Crystals that contain yttrium compared by effective electron mass, volume per atom and effective hole mass

Below are calculated values of effective electron mass, volume per atom and effective hole mass for 11 crystals that contain yttrium. The calculations used rev-vdW-DF2 in CP2K 2026.2.

| crystal | structure | electron mass (mₑ) | volume per atom (Å³) | hole mass (mₑ) |
|---|---|---|---|---|
| YScAl4N6 | Cm | 0.802 | 12.14 | 1.48 |
| CsRbYTlCl6 | F-43m | 0.699 | 35.96 | 0.61 |
| YAlGaN3 | P2_1 | 0.673 | 13.05 | 1.37 |
| YAlN2 | R-3m | 0.315 | 11.56 | 0.44 |
| BaYSe2F | P4/mmm | 0.307 | 27.35 | 0.41 |
| Y3Al2InN6 | P31m | 0.230 | 15.20 | 2.30 |
| YAl2Ga2InN6 | P1 | 0.219 | 12.84 | 1.32 |
| YAl2InN4 | P-42m | 0.215 | 13.60 | 1.37 |
| YAl2Ga3N6 | Cm | 0.209 | 12.33 | 1.16 |
| YInN2 | R-3m | 0.159 | 13.84 | 0.43 |
| YAl2In3N6 | Cm | 0.158 | 14.38 | 1.14 |

CsRbYTlCl6 has the largest volume per atom in the table, at 35.96 Å³. YAlN2 has the smallest, at 11.56 Å³. These data show no clear trend of volume per atom with effective hole mass. Split the table into the 8 crystals that contain aluminium and the rest. The mean volume per atom is 13.14 Å³ for the first group and 25.72 Å³ for the second.

Not every crystal here is known to be makeable. Some of them exist only as calculations.